Calculated volume per atom and density of 18 elemental crystals are given below. Method: BLYP+D3(BJ). Program: unnamed code.

| crystal | structure | volume per atom (Å³) | density (g/cm³) |
|---|---|---|---|
| Fe | Fmmm | 11.12 | 8.34 |
| Be | bcc | 6.83 | 2.19 |
| Ba | Pm-3m | 55.40 | 4.12 |
| Sn | I4_1/amd | 27.90 | 7.07 |
| C | Fmmm | 8.70 | 2.29 |
| Rh | P6_3/mmc | 13.84 | 12.35 |
| Al | bcc | 16.08 | 2.79 |
| Pt | fcc | 15.37 | 21.08 |
| Cs | I4/mmm | 104.75 | 2.11 |
| Nb | bcc | 17.12 | 9.01 |
| Al | P6_3/mmc | 15.51 | 2.89 |
| In | I4/mmm | 26.98 | 7.07 |
| Ag | fcc | 16.89 | 10.61 |
| Sb | fcc | 26.87 | 7.53 |
| Ga | Cmcm | 18.84 | 6.14 |
| W | bcc | 15.72 | 19.42 |
| Mo | P6/mmm | 16.23 | 9.82 |
| Ge | Cmmm | 19.32 | 6.24 |

For these crystals, density and volume per atom are not related in any evident way. The relation used: density = 1.6605 × (mean atomic mass in u) / (volume per atom in Å³), in g/cm³. Cs has the largest volume per atom in the table (104.75 Å³), Be the smallest (6.83 Å³).